# Surface energy and mean nearest-neighbour distance of films with (11-20) faces that contain rhodium

The table lists surface energy and mean nearest-neighbour distance for 8 films with (11-20) faces that contain rhodium, calculated with PET-OMat-S in UPET 0.3.1.

| crystal | crystal structure | film | surface energy (J/m²) | mean nearest-neighbour distance (Å) |
|---|---|---|---|---|
| RhMo(11-20) | WC type | 6.9 Å | 2.539 | 2.6234 |
| RhTe2(11-20) | CdI2 type | 9.8 Å | 0.725 | 2.5884 |
| RhRu(11-20) | R-3m | 4.0 Å | 2.566 | 2.5207 |
| CoRh(11-20) | R-3m | 7.9 Å | 2.259 | 2.5178 |
| FeNiRh2(11-20) | P-6m2 | 5.2 Å | 2.306 | 2.4882 |
| Co2RhRu2(11-20) | R3m | 7.8 Å | 2.433 | 2.4818 |
| Co2Rh(11-20) | CdI2 type | 3.9 Å | 2.322 | 2.3985 |
| Al4CoRh(11-20) | R-3m | 4.1 Å | 1.363 | 2.3543 |

Surface energy ranges from 0.725 J/m² for RhTe2(11-20) to 2.566 J/m² for RhRu(11-20). The data show no clear dependence of mean nearest-neighbour distance on surface energy.